## Elastic constant C44, elastic constant C13 and formation energy for a set of crystals of three elements

Listed below are 7 crystals of three elements together with their elastic constant C44, elastic constant C13 and formation energy, as calculated in MACE 0.3.16 at the MACE-MPA-0 level.

```
crystal,structure,C44 (GPa),C13 (GPa),formation energy (eV/atom)
ZnBeS2,P-6m2,31.71,49.31,-0.64
GaInO3,R3m,78.58,103.69,-1.46
Cu2AgIr,I-4m2,57.91,125.39,0.31
AlIn5P6,P-4m2,42.83,60.08,-0.29
Zr2VN,P6_3/mmc,12.85,71.73,-0.70
BaAu4Sb2,R-3m,6.44,34.96,-0.35
Ti2AsC,R-3m,94.31,116.68,-0.87
```

- The highest elastic constant C44 in the table belongs to Ti2AsC, at 94.31 GPa, and the lowest to BaAu4Sb2, at 6.44 GPa.
- There is a tendency, rather than a strict rule, for a higher elastic constant C13 to accompany a higher elastic constant C44.
- The trend does not hold for Cu2AgIr and GaInO3. Although the elastic constant C13 of Cu2AgIr is higher (125.39 GPa against 103.69 GPa), its elastic constant C44 of 57.91 GPa is lower than the 78.58 GPa of GaInO3.